Table of lattice parameter c, cohesive energy and mean nearest-neighbour distance for crystals with the wurtzite structure

We calculated the lattice parameter c, cohesive energy and mean nearest-neighbour distance of 13 crystals with the wurtzite structure with r2SCAN. The calculations were run in VASP. The results are in the table.

| crystal | c (Å) | cohesive energy (eV/atom) | mean nearest-neighbour distance (Å) |
|---|---|---|---|
| AlSb | 7.18 | 3.32 | 2.6748 |
| MgSe | 6.81 | 3.60 | 2.5704 |
| GaAs | 6.59 | 3.30 | 2.4511 |
| AlAs | 6.59 | 3.86 | 2.4555 |
| AlP | 6.35 | 4.24 | 2.3674 |
| GaP | 6.34 | 3.63 | 2.3570 |
| BSb | 6.11 | 4.04 | 2.2702 |
| BAs | 5.58 | 4.62 | 2.0671 |
| BP | 5.29 | 5.25 | 1.9571 |
| GaN | 5.19 | 4.43 | 1.9492 |
| MgO | 5.02 | 5.13 | 1.9683 |
| AlN | 4.98 | 5.82 | 1.8868 |
| BeO | 4.38 | 6.29 | 1.6448 |

There is a trend in the table. Crystals with a larger mean nearest-neighbour distance tend to have a larger lattice parameter c. The trend does not hold for MgO and BP. MgO has a mean nearest-neighbour distance of 1.9683 Å and BP one of 1.9571 Å. Still, the lattice parameter c of MgO is smaller: 5.02 Å against 5.29 Å. We can follow one element down its group: BAs 2.0671 Å, AlAs 2.4555 Å, GaAs 2.4511 Å. The mean nearest-neighbour distance does not follow a single direction.